### Table of formation energy and density of states near the Fermi level for crystals of three elements

I ran PBEsol calculations in GPAW 26.7.0 for 18 crystals of three elements, and the table gives the formation energy and density of states near the Fermi level that came out of them.

| crystal | structure | formation energy (eV/atom) | DOS within 0.2 eV of the Fermi level (states/eV per atom) |
|---|---|---|---|
| GePb2C | R3m | 1.007 | 0.25 |
| Si4GeC | Cm | 0.191 | 0.08 |
| Cu3Sn2Bi3 | Pmm2 | 0.177 | 0.40 |
| Co2Ni3Cu3 | P-4m2 | 0.095 | 1.20 |
| InCuSn | Cm | 0.073 | 0.34 |
| Cu3SbP | Pmm2 | 0.065 | 0.34 |
| In2Ni3Cu | P-6m2 | -0.061 | 0.50 |
| VZn2Au | P4/mmm | -0.073 | 0.60 |
| Al2CuAg | P-6m2 | -0.099 | 0.26 |
| MnAlFe2 | Heusler | -0.202 | 0.52 |
| NaHgAs | P4/nmm | -0.205 | 0.13 |
| Na2HgSn | F-43m | -0.245 | 0.15 |
| GaNi2Cu | Heusler | -0.278 | 0.58 |
| InAgSe2 | R3m | -0.305 | 0.18 |
| Ni3PdSn4 | Pm | -0.328 | 0.29 |
| ZrTaC | R3m | -0.593 | 0.62 |
| RuPbO3 | cubic perovskite | -0.973 | 0.65 |
| Zr3TiN4 | P4/mmm | -1.905 | 0.36 |

I find the highest formation energy for GePb2C, 1.007 eV/atom, and the lowest for Zr3TiN4, -1.905 eV/atom. Knowing the formation energy of a crystal in this table tells me little about its density of states near the Fermi level.